VASP calculations with PBE gave the volumes per atom of the 17 crystals of four elements in the table. The mean atomic mass is given by the formula rather than calculated. With PBE, expect volumes slightly above the measured values and densities correspondingly slightly low.

| crystal | structure | mean atomic mass (u) | volume per atom (Å³) |
|---|---|---|---|
| HfTa2V4N7 | C2/m | 60.2 | 9.98 |
| Cu6B2C3O3 | Pmm2 | 34.8 | 10.66 |
| AlIn3B2N6 | P31m | 39.8 | 11.46 |
| Ho2VMn5B2 | P4/mbm | 67.7 | 13.25 |
| NaLaHf2O6 | Cmmm | 61.5 | 13.56 |
| Ba2ScNbO6 | P4/mmm | 50.9 | 14.42 |
| HfWSiC | Pmmm | 100.6 | 14.48 |
| TiNiMo2Ge8 | Pm | 73.3 | 16.28 |
| Ga2In3AsN4 | R3m | 61.5 | 16.58 |
| B4BiSbAs2 | P-42m | 65.5 | 16.65 |
| Ba2Tl2CuO6 | Cmce | 76.6 | 16.78 |
| Dy6Al8Ga8Fe7 | I4/mmm | 73.8 | 16.85 |
| Sc2Zn2P2C | P-6m2 | 42.1 | 17.17 |
| Hf9MnRe3P | P6_3/mmc | 160.8 | 19.05 |
| AlGa3Sb3N | P3m1 | 76.9 | 25.55 |
| Zn2Hg2Te3Se | Pm | 124.2 | 31.52 |
| SnPb3Te2Se2 | I4/mmm | 144.2 | 32.30 |

Crystals with a higher mean atomic mass tend to have a larger volume per atom. Not every pair fits. Although the mean atomic mass of Ho2VMn5B2 is higher than that of Sc2Zn2P2C (67.7 u, 42.1 u), its volume per atom, 13.25 Å³, is smaller than the 17.17 Å³ of Sc2Zn2P2C.